Computed maximum shift of a host atom, defect formation energy and outward shift of the neighbours for a set of point defects in crystals that contain silicon

Listed below are 16 point defects in crystals that contain silicon with their maximum shift of a host atom, defect formation energy and outward shift of the neighbours, calculated in CP2K 2026.2 at the LDA level.

```
crystal,crystal structure,defect,max. shift of a host atom (Å),defect formation energy (eV),mean outward shift of neighbours (Å)
Si4Ge3Sn,P3m1,"Si vacancy (next to 1 Ge and 3 Si), cell of 31 atoms",2.132,0.917,-0.553
SiGe2Sn,P3m1,"Ge-on-Si antisite (next to 1 Ge and 3 Si), cell of 32 atoms",0.037,-0.079,0.036
SiC,P6_3mc,"Si vacancy (site 3 of 3), cell of 47 atoms",0.295,6.969,0.245
CoNiSi4,R-3m,"Co vacancy, cell of 23 atoms",0.118,3.048,-0.042
TiSi2O6,C222,"O vacancy (next to 2 Si), cell of 35 atoms",0.396,5.651,-0.329
Si2C3,I-4m2,"C vacancy (site 4 of 4), cell of 49 atoms",0.219,3.385,-0.083
Si5Ge2SnC4,Cm,"Si vacancy (site 2 of 5), cell of 23 atoms",1.862,-0.194,-0.457
Si3Ge,P3m1,"Si-on-Ge antisite, cell of 36 atoms",0.034,-0.096,-0.029
Si5Ge3,P3m1,"Ge-on-Si antisite (site 3 of 5), cell of 32 atoms",0.035,-0.097,0.028
Si2Ge3Sn,I-4m2,"Sn-on-Ge antisite (next to 2 Si and 2 Sn), +1% biaxial strain in the (001) plane, cell of 54 atoms",0.111,0.222,0.110
CoSi2,fluorite,"Co-on-Si antisite, cell of 24 atoms",0.018,2.678,-0.018
Si3Sn,R3,"Sn vacancy (site 3 of 3), cell of 23 atoms",1.953,3.077,-0.592
Si2Ge,P3m1,"Si vacancy (site 6 of 8), cell of 35 atoms",0.427,3.349,-0.233
Si3Ge3N8,R-3m,"Ge-on-Si antisite (4-fold site), cell of 28 atoms",0.068,1.925,0.059
SiGe4Sn,Cm,"Ge-on-Sn antisite (next to 2 Ge and 2 Si), cell of 36 atoms",0.127,-0.143,-0.122
SiGe,Imm2,"Si vacancy (site 3 of 5), cell of 31 atoms",0.276,2.991,-0.178
```

Of all entries, the Si vacancy in Si4Ge3Sn has the largest maximum shift of a host atom (2.132 Å) and the Co-on-Si antisite in CoSi2 the smallest maximum shift of a host atom (0.018 Å). Ordering the crystals by outward shift of the neighbours shows that the maximum shift of a host atom is generally smaller where the outward shift of the neighbours is larger. The Si vacancy in SiC and the Si-on-Ge antisite in Si3Ge depart from this tendency. The outward shift of the neighbours of the Si vacancy in SiC is larger (0.245 Å against -0.029 Å), but its maximum shift of a host atom is larger (0.295 Å against 0.034 Å).

Only neutral defects are considered. Atoms removed or added are exchanged with the pure elements.